# The minimum direct gap and ionisation energy of films with (11-20) faces that contain selenium

The following table presents calculated values of the minimum direct gap and ionisation energy for 11 films with (11-20) faces that contain selenium. The calculations were performed in VASP with revTPSS. The crystal structures used in these calculations had previously been relaxed with PBEsol.

\begin{tabular}{lrrrr}
\hline
crystal & crystal structure & film & minimum direct gap (eV) & ionisation energy (eV) \\
\hline
Zn2SeS(11-20) & P3m1 & 7.8 Å & 2.687 & 6.05 \\
Zn3Cd2Se2S3(11-20) & R3m & 8.0 Å & 2.220 & 6.03 \\
MgHgTeSe(11-20) & P3m1 & 6.7 Å & 1.729 & 5.71 \\
Hg2SeS(11-20) & P3m1 & 8.5 Å & 0.985 & 5.57 \\
Cd2TeSe(11-20) & R3m & 8.9 Å & 1.544 & 5.52 \\
CdHgTeSe(11-20) & R3m & 8.9 Å & 1.161 & 5.27 \\
Pb2TeSe(11-20) & R-3m & 8.9 Å & 1.038 & 4.76 \\
GeSn2Te2Se(11-20) & P3m1 & 4.3 Å & 0.969 & 4.68 \\
SnPbSe2(11-20) & R-3m & 4.3 Å & 1.488 & 4.67 \\
Sn2TeSe(11-20) & R-3m & 8.7 Å & 0.641 & 4.53 \\
SnPbSeS(11-20) & R3m & 8.4 Å & 1.093 & 4.45 \\
\hline
\end{tabular}

As a general tendency, rather than a rule, the crystals with a higher ionisation energy are also those with a larger minimum direct gap. Hg2SeS(11-20) departs from this tendency: its ionisation energy is higher than that of SnPbSe2(11-20) (5.57 eV against 4.67 eV), yet its minimum direct gap is smaller (0.985 eV against 1.488 eV).